Results for crystals of space group I-4: elastic constant C13, Debye temperature and minimum direct gap

The table lists the elastic constant C13, Debye temperature and minimum direct gap of 9 crystals of space group I-4, which we calculate with PBEsol in the unnamed plane-wave code.

```
crystal     C13 (GPa)  elastic Debye temperature (K)  minimum direct gap (eV)
ScBiO4              6                            133                    2.240
ScNbS4             11                            154                    2.070
MgGaInTe4          22                            176                    1.210
Ga2CdTe4           25                            182                    1.127
Ga2CdSe4           31                            220                    1.366
Ga2CdS4            34                            278                    2.159
Li2GaInS4          38                            290                    2.529
MgBeGe2As4         49                            328                    0.698
HfZn4SiO8         109                            336                    2.502
```

HfZn4SiO8 has the highest Debye temperature in the table (336 K), and ScBiO4 has the lowest Debye temperature (133 K). The order by elastic constant C13 and the order by Debye temperature coincide for every crystal in the table. The Debye temperature falls steadily through the series Ga2CdS4 278 K, Ga2CdSe4 220 K, Ga2CdTe4 182 K, in which one element descends its group. Whether each crystal can be made lies outside what these calculations show, and some exist only on paper.